Crystals of two elements: computed mean nearest-neighbour distance, density of states near the Fermi level and density

For 12 crystals of two elements, mean nearest-neighbour distance, density of states near the Fermi level and density were calculated with PBE in Quantum ESPRESSO 7.5. The table sums up what came out.

```
crystal              mean nearest-neighbour distance (Å)  DOS within 0.2 eV of the Fermi level (states/eV per atom)  density (g/cm³)
WC (zinc blende)                                   2.036                                                       0.52           12.514
Cd2Bi (cubic Laves)                                3.188                                                       0.47            9.299
MnZn3 (P-6m2)                                      2.645                                                       0.59            7.494
ZnAu4 (R-3m)                                       2.810                                                       0.30           16.320
AlCu (P4/nmm)                                      2.559                                                       0.37            5.425
ScCl2 (fluorite)                                   2.767                                                       1.94            2.948
Ta2Be (I4/mcm)                                     2.534                                                       0.67           13.796
NiPd3 (Cu3Au type)                                 2.729                                                       1.82           10.921
AgPb3 (Cu3Au type)                                 3.426                                                       0.58           10.647
TiC (WC type)                                      2.214                                                       0.20            4.599
TiP (rock salt)                                    2.493                                                       0.66            4.224
HfP (rock salt)                                    2.619                                                       0.41            9.678
```

We could not find any clear link between mean nearest-neighbour distance and density in these results. The mean nearest-neighbour distance hardly differs between ZnAu4 (2.810 Å) and ScCl2 (2.767 Å), while the density clearly does (16.320 g/cm³ and 2.948 g/cm³). Volumes from PBE are usually slightly larger than measured ones, and densities slightly lower as a result.